### Calculated density and mean nearest-neighbour distance for crystals of space group Imma that contain oxygen

Below are calculated values of the density and mean nearest-neighbour distance for 16 crystals of space group Imma that contain oxygen. The method throughout was PET-OMat-S, run in UPET. The mean atomic mass is not a calculated result. It follows directly from the formula.

```
crystal    density (g/cm³)  mean atomic mass (u)  mean nearest-neighbour distance (Å)
BaPbO3                7.90                    79                               2.3093
ZnSnO2                4.77                    54                               2.0808
LaCoO3                7.08                    49                               2.0477
WMoO6                 5.44                    47                               1.8430
AlInCdO4              6.01                    45                               2.0258
Zn2SnO4               6.12                    45                               2.0481
Co2SnO4               5.92                    43                               2.0460
LaAlO3                6.38                    43                               2.0295
ZnCoNiO4              5.80                    35                               1.9232
ZnFeNiO4              5.39                    35                               1.9876
LiMnRhO4              5.08                    33                               1.9744
LiNbFeO4              4.32                    31                               2.0329
LiMnFeO4              4.35                    26                               1.9372
LiNiO2                4.78                    24                               1.9737
Li2NiP2O7             2.67                    21                               1.6509
SiO2                  1.75                    20                               1.6172
```

There is a general tendency in the table for a higher mean atomic mass to go with a larger mean nearest-neighbour distance, although it does not hold for every pair. Compare WMoO6 and LiNbFeO4. Although WMoO6 has the higher mean atomic mass (47 u, with 31 u for LiNbFeO4), its mean nearest-neighbour distance is smaller, at 1.8430 Å against 2.0329 Å. Mean nearest-neighbour distance runs from 1.6172 Å for SiO2 up to 2.3093 Å for BaPbO3.